The table below lists the density, lattice parameter b and lattice parameter c of 7 crystals of space group Pm, as I calculated them with RPBE in VASP 6.6.1.

```
crystal      density (g/cm³)   b (Å)  c (Å)
Al4As3P                3.239  4.0330  6.980
Ni2PdIrSi4             7.920  3.4326  5.967
Ni2PdSi4Ge             5.508  3.6147  6.574
ZrTi3Si4               4.512  3.7080  6.719
Ni3Pt3SiGe2           12.175  3.5497  6.454
AlGa2InPN3             4.913  3.4872  6.001
Ni2PdPtSi4             7.853  3.4822  5.921
```

In most pairs of crystals, the one with the higher density has the smaller lattice parameter b. One deviation concerns Ni3Pt3SiGe2 and Ni2PdPtSi4: with 12.175 g/cm³ against 7.853 g/cm³, Ni3Pt3SiGe2 has the higher density, yet its lattice parameter b, 3.5497 Å, is larger than the 3.4822 Å of Ni2PdPtSi4. The densities here are probably slightly too low, since RPBE usually gives volumes slightly larger than measured.